The unnamed code was used with PBE to calculate the density of states near the Fermi level, change in volume per atom, distance to the site's neighbours and substitution energy of 16 point defects in crystals that contain platinum. The table gives the results.

```
crystal      crystal structure                      defect  DOS within 0.4 eV of the Fermi level (states/eV per atom)  change in volume (%)  mean distance to neighbours (Å)  substitution energy (eV)
Pt3IrSi4                    Pm  Co-doped, cell of 32 atoms                                                      0.241                  −1.1                             2.59                      0.37
Pt2SiGe                 Pmc2_1  Ga-doped, cell of 32 atoms                                                      0.259                   0.1                             2.74                     −0.38
CoPtSi4                   R-3m  Fe-doped, cell of 24 atoms                                                      0.262                   0.1                             2.33                      0.30
Ni3PtSi2Ge2               Amm2  Co-doped, cell of 32 atoms                                                      0.264                  −0.3                             2.60                     −0.09
PtSi                      Pnma  As-doped, cell of 32 atoms                                                      0.281                   1.1                             2.72                      1.13
CoPtSi2                 Pmc2_1  Fe-doped, cell of 32 atoms                                                      0.290                   0.0                             2.53                      0.29
Ni5Pt3Si8                   Pm  Fe-doped, cell of 32 atoms                                                      0.294                  −0.4                             2.54                     −0.12
Pt2Si3                P6_3/mmc  Pd-doped, cell of 30 atoms                                                      0.295                  −0.1                             2.56                      0.56
Al3Cu2PtIr2               Cmm2  Zn-doped, cell of 32 atoms                                                      0.376                   0.0                             2.70                      0.21
GaHg2PtPb2                R-3m  Ir-doped, cell of 24 atoms                                                      0.394                  −0.8                             2.89                      1.15
ZrPt3Si4                    Pm  As-doped, cell of 32 atoms                                                      0.487                   0.9                             2.78                      0.24
Cu3Pt               Cu3Au type  Ir-doped, cell of 32 atoms                                                      0.492                  −0.3                             2.62                      1.16
Al3CoNiPt                 C2/m  Pd-doped, cell of 24 atoms                                                      0.520                  −0.1                             2.75                      0.26
TiAl6Pt2                I4/mmm  Zn-doped, cell of 36 atoms                                                      0.598                   0.0                             2.59                      0.75
Au3Pt5                  I4/mmm  Pd-doped, cell of 32 atoms                                                      0.981                  −0.5                             2.83                     −0.26
FeNi6Pt                 P4/mmm  Ag-doped, cell of 32 atoms                                                      1.136                   0.3                             2.61                      0.91
```

The substitution energy is highest for Ir-doped Cu3Pt and lowest for Ga-doped Pt2SiGe. The values are 1.16 eV and −0.38 eV. Sorting by the density of states near the Fermi level does not sort the substitution energy in any clear way.

Defect energies refer to exchange of atoms with the pure elements. The defects are neutral.